**Transverse speed of sound, Poisson's ratio and elastic constant C44 across crystals that contain phosphorus**

This table holds transverse speed of sound, Poisson's ratio and elastic constant C44 for 14 crystals that contain phosphorus. The values come from vdW-DF-C09 calculations in SIESTA 5.4.2.

| crystal | structure | transverse speed of sound (km/s) | Poisson's ratio | C44 (GPa) |
|---|---|---|---|---|
| AlPSe4 | I-4 | 2.02 | 0.2625 | 30.05 |
| BP | wurtzite | 7.33 | 0.1393 | 128.68 |
| GaBP2 | P3m1 | 4.58 | 0.2060 | 62.15 |
| LiZnP | half-Heusler | 3.91 | 0.1869 | 60.27 |
| Al2PN | R3m | 4.53 | 0.2868 | 49.44 |
| AlP | wurtzite | 4.31 | 0.2799 | 34.16 |
| SrGa2P2 | P6_3/mmc | 3.25 | 0.2148 | 44.55 |
| InBSbP | R3m | 2.91 | 0.2495 | 35.06 |
| In2PN | P-4m2 | 2.43 | 0.3286 | 40.14 |
| InP | wurtzite | 2.52 | 0.3003 | 24.23 |
| Li2SbPO6 | R-3 | 4.64 | 0.2409 | 137.47 |
| GaBP2 | R3m | 4.60 | 0.2108 | 69.72 |
| GaP | wurtzite | 3.49 | 0.2420 | 39.18 |
| Mg3P2 | P-3m1 | 3.74 | 0.2835 | 35.19 |

Transverse speed of sound and elastic constant C44 mostly rise together here. Compare AlP and SrGa2P2: the transverse speed of sound is 4.31 km/s against 3.25 km/s, the elastic constant C44 34.16 GPa against 44.55 GPa, so AlP combines a higher transverse speed of sound with an elastic constant C44 that is lower. Series with one element replaced down its group: BP 128.68 GPa, AlP 34.16 GPa, GaP 39.18 GPa, InP 24.23 GPa. The elastic constant C44 does not change monotonically.